# Calculated maximum atomic spin moment and formation energy for crystals that contain chromium

For 13 crystals that contain chromium, the maximum atomic spin moment and formation energy were calculated with PBE using the unnamed code. The values are given below.

| crystal | structure | max. spin moment of an atom (μB) | formation energy (eV/atom) |
|---|---|---|---|
| TaCr5N6 | Cm | 0.6 | -0.554 |
| Cr6FeNi | Pm-3 | 1.2 | 0.065 |
| Hf2Ta3CrSb2 | Pm | 1.5 | -0.029 |
| Mn3Cr3Ge2 | P-6m2 | 1.6 | -0.017 |
| CsYCr2O6 | P4/mmm | 1.6 | -2.075 |
| CrAlCuSb | P2_1 | 1.8 | 0.159 |
| Ti2Nb3CrN6 | Cm | 2.0 | -1.117 |
| ZrCr3N4 | Cmmm | 2.4 | -0.694 |
| CrFeAs | P-62m | 2.4 | -0.086 |
| CrCoAs | P-62m | 2.5 | -0.149 |
| CrSb | NiAs type | 2.8 | 0.115 |
| CrPtAs | P-62m | 3.1 | -0.119 |
| Mn3CrTe4 | C2/m | 4.0 | -0.104 |

The lowest formation energy is obtained for CsYCr2O6 (-2.075 eV/atom) and the highest formation energy for CrAlCuSb (0.159 eV/atom). When formation energy is compared with maximum atomic spin moment, no clear pattern is found for these crystals. A mean formation energy of 0.082 eV/atom is obtained for the 3 crystals that contain antimony, compared with -0.485 eV/atom for the others. Not all of these crystals are necessarily accessible in practice. Such calculations cannot show this, and some of the structures are hypothetical.